We calculated the bulk modulus, entropy at 298 K and maximum zone-centre phonon frequency without LO shift of 12 crystals that contain indium with PBEsol, using Quantum ESPRESSO 7.5. The results are given in the table.

| crystal | bulk modulus (GPa) | entropy at 298 K (J/(K·mol of atoms)) | max. phonon at Γ, no LO shift (cm⁻¹) |
|---|---|---|---|
| InB3N4 (P-43m) | 277.55 | 9.6 | 996 |
| In2Si2O7 (C2/m) | 162.20 | 17.3 | 1126 |
| Sc3InN4 (I4/mmm) | 203.66 | 17.9 | 522 |
| InCuO2 (R-3m) | 137.05 | 24.2 | 661 |
| AlInP2 (R3m) | 75.90 | 26.4 | 419 |
| Li2MgIn (Heusler) | 33.18 | 29.9 | 337 |
| LiInGe (half-Heusler) | 49.32 | 33.4 | 260 |
| LiIn2Pt (Heusler) | 99.37 | 38.6 | 307 |
| InAlSb2 (P-4m2) | 48.75 | 38.7 | 306 |
| ScInAu2 (Heusler) | 121.21 | 46.6 | 186 |
| ZrInAu2 (Heusler) | 143.48 | 47.6 | 136 |
| LaIn (CsCl type) | 54.42 | 49.7 | 104 |

The maximum zone-centre phonon frequency without LO shift tends to fall as the entropy at 298 K rises. For In2Si2O7 and InB3N4 the order is not as expected. In2Si2O7 has a higher entropy at 298 K (17.3 J/(K·mol of atoms) against 9.6 J/(K·mol of atoms)) and a higher maximum zone-centre phonon frequency without LO shift (1126 cm⁻¹ against 996 cm⁻¹). LaIn has the highest entropy at 298 K, at 49.7 J/(K·mol of atoms), and InB3N4 the lowest, at 9.6 J/(K·mol of atoms).